Ionisation energy and minimum direct gap of films with (11-20) faces

We calculated the ionisation energy and minimum direct gap of 8 films with (11-20) faces with PBE0@PBE, using GPAW 26.7.0, and the results are collected in the table. For the structures themselves we relied on a previous relaxation with PBE.

\begin{tabular}{lrrrr}
\hline
crystal & crystal structure & film & ionisation energy (eV) & minimum direct gap (eV) \\
\hline
CdS(11-20) & wurtzite & 6.3 Å & 7.13 & 3.60 \\
LiBC(11-20) & P6\_3/mmc & 6.9 Å & 5.10 & 2.31 \\
SrCaTeS(11-20) & R3m & 4.4 Å & 5.68 & 3.89 \\
GeTe(11-20) & R3m & 6.3 Å & 5.60 & 1.67 \\
AlN(11-20) & wurtzite & 6.3 Å & 7.14 & 4.71 \\
SiGe(11-20) & wurtzite & 9.9 Å, H-capped & 5.29 & 3.02 \\
Li2ZnCdP2(11-20) & R3m & 6.3 Å & 5.16 & 2.30 \\
GaInN2(11-20) & – & 7 Å, Ga at the surface & 6.88 & 2.44 \\
\hline
\end{tabular}

The ionisation energy spans from 5.10 eV for LiBC(11-20) up to 7.14 eV for AlN(11-20). As a rule, though not a strict one, the crystals with a larger minimum direct gap are also those with a higher ionisation energy. LiBC(11-20) does not fit this tendency: its minimum direct gap is larger than that of GeTe(11-20) (2.31 eV against 1.67 eV), yet its ionisation energy is lower (5.10 eV against 5.60 eV).